For 15 crystals of three elements, volume per atom, formation energy and net spin moment per atom were calculated with PBE+U in VASP 6.6.1. The table sums up what came out. Mean atomic mass is listed for reference only. It comes from the formula, not from the calculations.

| crystal | volume per atom (Å³) | mean atomic mass (u) | formation energy (eV/atom) | net moment per atom (μB) |
|---|---|---|---|---|
| CsMnF4 (P4/n) | 17.8 | 44 | -2.97 | 0.67 |
| Ni4Bi2O9 (P2_1) | 12.9 | 53 | -1.12 | 0.00 |
| VAgF4 (C2/c) | 15.5 | 39 | -2.56 | 0.33 |
| Ba3EuF8 (P4mm) | 18.0 | 60 | -4.12 | 0.58 |
| Gd3Mg2Ni6 (Im-3m) | 17.2 | 79 | -0.30 | 2.00 |
| Gd11Zn9Pd4 (Cmmm) | 23.0 | 114 | -0.48 | 3.42 |
| CoIr2O6 (C2/c) | 13.6 | 60 | -1.03 | 0.33 |
| BaFe2F8 (I422) | 16.3 | 36 | -2.92 | 0.00 |
| V6AgO15 (Cm) | 12.6 | 30 | -2.18 | 0.04 |
| CoAu2F8 (P2_1/c) | 15.5 | 55 | -1.68 | 0.00 |
| Ni3As2O8 (Cmce) | 10.9 | 35 | -1.54 | 0.00 |
| GdNi2B2 (C2/c) | 12.4 | 59 | -0.52 | 1.44 |
| CoNiF4 (I4/mcm) | 10.8 | 32 | -2.22 | 0.00 |
| SrCoF4 (I4/mcm) | 14.9 | 37 | -3.25 | 0.50 |
| V2AlF9 (Cmcm) | 14.9 | 25 | -3.44 | 0.00 |

For net spin moment per atom, the mean is 2.29 μB across the 3 crystals that contain gadolinium and 0.20 μB across the others. Sorting by mean atomic mass mostly sorts by net spin moment per atom as well: crystals with a higher mean atomic mass generally show a larger net spin moment per atom. CoAu2F8 goes against this: its mean atomic mass is higher than that of SrCoF4 (55 u against 37 u), yet its net spin moment per atom is smaller (0.00 μB against 0.50 μB).